Here we turn to 7 crystals of two elements. Their minimum optical phonon frequency and minimum direct gap, as calculated with PW91 in GPAW 26.7.0, are listed in the table that follows.

| crystal | min. optical phonon at Γ (cm⁻¹) | minimum direct gap (eV) |
|---|---|---|
| WO3 (P4/nmm) | -182 | 0.59 |
| CdTe (wurtzite) | 28 | 0.61 |
| BAs (wurtzite) | 134 | 2.08 |
| BP (wurtzite) | 217 | 2.77 |
| Si3N4 (I-43d) | 277 | 4.21 |
| HfO2 (P4_2/nmc) | 28 | 4.66 |
| BN (wurtzite) | 471 | 8.29 |

Of the crystals in the table, BN has the highest minimum optical phonon frequency, 471 cm⁻¹, and WO3 the lowest, -182 cm⁻¹. The table suggests that the minimum optical phonon frequency generally follows the minimum direct gap: crystals whose minimum direct gap is larger mostly have a minimum optical phonon frequency that is higher too. Looking closely, HfO2 and BP do not fit the pattern. The minimum direct gap is 4.66 eV for HfO2 and 2.77 eV for BP, while the minimum optical phonon frequency is 28 cm⁻¹ for HfO2 and 217 cm⁻¹ for BP, so the minimum optical phonon frequency of HfO2 is lower. For the 3 crystals that contain boron, the mean minimum optical phonon frequency is 274 cm⁻¹, and for all the others it is 38 cm⁻¹.

As we read down the table of phonon frequencies, we should keep in mind that a negative value denotes an imaginary frequency, and that this signals an unstable structure in the form considered.